For 14 crystals that contain oxygen, the table gives the density, volume per atom and band gap as calculated with PBEsol in VASP. Only the mean atomic mass comes from the formula. It is not an outcome of the calculations.

```
crystal	mean atomic mass (u)	density (g/cm³)	volume per atom (Å³)	band gap (eV)
BaHfO2 (R3m)	87.0	7.3	19.672	0.0
AuBiSeO (R3m)	125.2	10.9	19.073	0.0
Sr2LaBiO6 (P4/mmm)	61.9	6.1	16.896	0.0
CdCoO3 (cubic perovskite)	43.9	7.2	10.168	0.0
Sr2RuS2O2 (I4/mmm)	53.2	5.2	17.007	0.0
TaMnSe2O2 (Cmmm)	71.0	7.3	16.197	0.0
Bi2TeO2 (I4/mmm)	115.5	9.6	19.886	0.0
AlGaAu2O4 (R-3m)	69.3	10.0	11.520	0.2
Li5SbO (F-43m)	24.6	2.5	16.327	0.8
GeSnO4 (P-42_1m)	42.6	6.6	10.779	1.0
BaZrTiSnO6 (P4mm)	49.1	6.0	13.673	1.2
TiSnPb2O6 (I4/m)	67.7	8.8	12.738	2.3
ZrHf2O6 (Immm)	60.5	9.4	10.642	3.5
AlGaP2O8 (C2)	23.9	2.7	14.730	4.9
```

The highest density in the table belongs to AuBiSeO, the lowest density to Li5SbO. In most cases, where the mean atomic mass is higher, the density is higher too. Compare Sr2RuS2O2 and GeSnO4: the first has the higher mean atomic mass, 53.2 u against 42.6 u, but its density is lower, 5.2 g/cm³ against 6.6 g/cm³. Although the atoms of Sr2RuS2O2 are heavier, it is the less dense of the two because they take up more room: 17.007 Å³ per atom against 10.779 Å³ for GeSnO4. As a rule, PBEsol underestimates band gaps relative to measurement.